**Crystals of three elements: bulk modulus and transverse speed of sound**

For 13 crystals of three elements, I give the bulk modulus and transverse speed of sound below. These are calculated values, obtained with PBEsol as implemented in Quantum ESPRESSO.

```
crystal	structure	bulk modulus (GPa)	transverse speed of sound (km/s)
CsRbI2	P4/mmm	10.53	1.13
Rb2MnF6	Fm-3m	18.29	1.52
Hg4TeSe3	P-43m	49.03	1.30
Na2LiF3	Immm	53.57	3.45
Cd2SeS	P-4m2	56.64	1.76
GaInAs2	P-4m2	61.42	2.41
BaPbF4	P4/mmm	68.66	1.96
Zn2HgS3	I-4m2	72.62	2.15
Y3Cu2Au	P-3m1	85.07	2.17
LaCuO2	R-3m	111.08	2.21
Al2InNi3	P-3m1	152.93	2.87
TiAlNi2	Heusler	178.44	3.32
Si3PbO8	Immm	230.28	4.32
```

The transverse speed of sound and the bulk modulus tend to rise together in this table. Compare Na2LiF3 with Y3Cu2Au: Na2LiF3 has the higher transverse speed of sound (3.45 km/s versus 2.17 km/s), but a bulk modulus (53.57 GPa) that is lower than that of Y3Cu2Au (85.07 GPa). Of all entries, Si3PbO8 shows the highest transverse speed of sound, 4.32 km/s. At the other end is CsRbI2, with 1.13 km/s.